Point defects in crystals that contain copper compared by substitution energy and distance to the site's neighbours

The following table collects calculated substitution energy and distance to the site's neighbours for 12 point defects in crystals that contain copper. We obtain them with PBEsol in Quantum ESPRESSO.

| crystal | crystal structure | defect | substitution energy (eV) | mean distance to neighbours (Å) |
|---|---|---|---|---|
| VMnCuO4 | Cmcm | Hf-doped, cell of 28 atoms | -1.56 | 1.956 |
| Ba2LaTaCu2O8 | P4/mmm | In-doped, cell of 28 atoms | -1.24 | 2.077 |
| ZnCu | R-3m | Al-doped, cell of 32 atoms | -0.17 | 2.600 |
| CuAu3 | P4/mmm | Cd-doped, cell of 32 atoms | -0.02 | 2.796 |
| Sr3Sc2Cu2S2O5 | I4/mmm | Se-doped, cell of 28 atoms | 0.21 | 2.533 |
| Al4CuPt | R-3m | Si-doped, cell of 24 atoms | 0.24 | 2.716 |
| MgCuSn | half-Heusler | Al-doped, cell of 24 atoms | 0.26 | 2.577 |
| Al4CuRh | I422 | Li-doped, cell of 24 atoms | 0.60 | 2.577 |
| InCuSe2 | I-42d | Hg-doped, cell of 32 atoms | 0.89 | 2.645 |
| Cu2ZnSnS4 | I-42m | Ag-doped, cell of 32 atoms | 1.41 | 2.454 |
| Cu2O | Pn-3m | F-doped, cell of 24 atoms | 1.42 | 1.988 |
| AlInCu2O4 | P2/m | N-doped, cell of 32 atoms | 3.84 | 1.968 |

The data give no clear link between the distance to the site's neighbours and the substitution energy. The substitution energy ranges from -1.56 eV for Hf-doped VMnCuO4 to 3.84 eV for N-doped AlInCu2O4.